**Table of bulk modulus, elastic constant C11, formation energy and Poisson's ratio for crystals that contain hydrogen**

This page collects the calculated bulk modulus, elastic constant C11, formation energy and Poisson's ratio of 9 crystals that contain hydrogen, obtained with PET-OMAD-S in UPET 0.3.1.

```
crystal,structure,bulk modulus (GPa),C11 (GPa),formation energy (eV/atom),Poisson's ratio
ScH2Cl,P6/mmm,74,143.8,-1.0402,0.32
LuH2Cl,P6/mmm,66,132.8,-0.9634,0.33
Mg5Ge3H,I4/mcm,57,100.3,-0.2183,0.28
Ca2AsH,P4/mmm,47,97.5,-0.9309,0.22
SrAlSnH,P3m1,42,104.8,-0.4817,0.22
SrHCl,P6_3/mmc,41,98.4,-1.5807,0.19
Sr2HgH6,I4/mmm,39,74.7,-0.3112,0.28
Li2PdH4,I4/mmm,35,94.6,-0.3500,0.31
KLi3H8N4,I-4,18,34.5,-0.5286,0.34
```

Crystals with a higher bulk modulus mostly have a higher elastic constant C11 as well. Compare Mg5Ge3H and SrAlSnH: the bulk modulus of Mg5Ge3H is higher (57 GPa against 42 GPa), but its elastic constant C11 is lower (100.3 GPa against 104.8 GPa). Of all entries, ScH2Cl has the highest bulk modulus (74 GPa) and KLi3H8N4 the lowest bulk modulus (18 GPa).